We start from a table of 14 crystals of space group Imm2 that contain selenium. For each one it gives the formation energy and transverse speed of sound, as calculated with PET-OMat-S in UPET 0.3.1.

```
crystal,formation energy (eV/atom),transverse speed of sound (km/s)
CuGe2Te2Se,-0.0837,1.638
Hg7SeS6,-0.1317,1.519
Hg3Te2Se,-0.1681,1.400
Hg5Te3Se2,-0.1700,1.387
MgCdHg3Se5,-0.4836,1.544
Cd5Te4Se,-0.4894,1.589
Cd3Te2Se,-0.5092,1.603
Zn3Te2Se,-0.5423,2.039
Cd3TeSeS,-0.5565,1.707
Cd5Se4S,-0.6268,1.733
Cd3SeS2,-0.6366,1.849
MgZn3CdSe5,-0.7899,2.145
MgCd2Se2S,-0.8579,1.919
Mg3TeSeS,-1.1534,2.242
```

- If we order the crystals by formation energy, the transverse speed of sound mostly falls along the list.
- Check CuGe2Te2Se and Hg5Te3Se2 for yourself. CuGe2Te2Se has the higher formation energy (-0.0837 eV/atom, against -0.1700 eV/atom for Hg5Te3Se2), yet its transverse speed of sound (1.638 km/s) is higher than that of Hg5Te3Se2 (1.387 km/s).
- If we separate the 4 crystals that contain magnesium from the rest, the mean formation energy is -0.8212 eV/atom for the first group and -0.3914 eV/atom for the second.